Below are the band gaps of 9 crystals that contain carbon. They come from r2SCAN+D4 calculations in VASP. Before these calculations, all structures had been relaxed with HSE06+D3. Mean atomic masses are taken from the formula alone.

| crystal | structure | band gap (eV) | mean atomic mass (u) |
|---|---|---|---|
| H4C8N | P-1 | 1.65 | 9 |
| CF4 | C2/c | 10.33 | 18 |
| CdH14C14N2Cl2O | P-1 | 2.21 | 12 |
| TeH2C10O2F4 | P-1 | 2.83 | 19 |
| H2C10SO2F4 | P-1 | 3.20 | 14 |
| H4SeCN2 | P-42_1m | 3.70 | 15 |
| Au2C2SN2O | Pm | 2.12 | 62 |
| H2C7S6 | P-1 | 1.33 | 19 |
| HgH14C14N2Cl2O | P-1 | 2.25 | 15 |

In this table, band gap and mean atomic mass show no clear relation.